# Volume per atom, density and longitudinal speed of sound of crystals that contain selenium

The table lists volume per atom, density and longitudinal speed of sound for 14 crystals that contain selenium. All values were calculated with SevenNet-l3i5+D3(BJ) in SevenNet.

```
crystal        structure  volume per atom (Å³)  density (g/cm³)  longitudinal speed of sound (km/s)
GaCu2BSe4            I-4                 19.08              5.7                                4.24
LiScSe2         I4_1/amd                 19.65              4.4                                4.94
Zn8TeSeS6             Cm                 20.96              4.6                                4.71
HfTiSe4               Pc                 21.02              7.1                                3.94
Li2Ga2Se3S            C2                 21.86              4.0                                3.94
Mg7Se2S5           I-4m2                 23.28              2.5                                5.65
Mg3Zn2CdSe3S3       P31m                 23.49              3.8                                4.56
MgZn3Se4              Cm                 23.59              4.7                                4.17
ZnCdSe2             P3m1                 25.69              5.4                                3.65
NaBiSe2             R-3m                 25.92              6.2                                3.21
ZnHgSe2           P6_3mc                 26.02              6.8                                3.26
Sr4SeS3            Pm-3m                 27.69              3.9                                4.68
InCdAgSe3             Cc                 28.13              5.6                                3.37
ZnCd3Te2Se2         P3m1                 30.07              5.6                                3.32
```

Mg7Se2S5 has the highest longitudinal speed of sound in the table, at 5.65 km/s. NaBiSe2 has the lowest, at 3.21 km/s. Where the longitudinal speed of sound is higher, the density is usually lower. The trend is not followed by HfTiSe4 and ZnCd3Te2Se2. The longitudinal speed of sound of HfTiSe4 is higher (3.94 km/s, against 3.32 km/s for ZnCd3Te2Se2), while the density of HfTiSe4, at 7.1 g/cm³, is higher than the 5.6 g/cm³ of ZnCd3Te2Se2.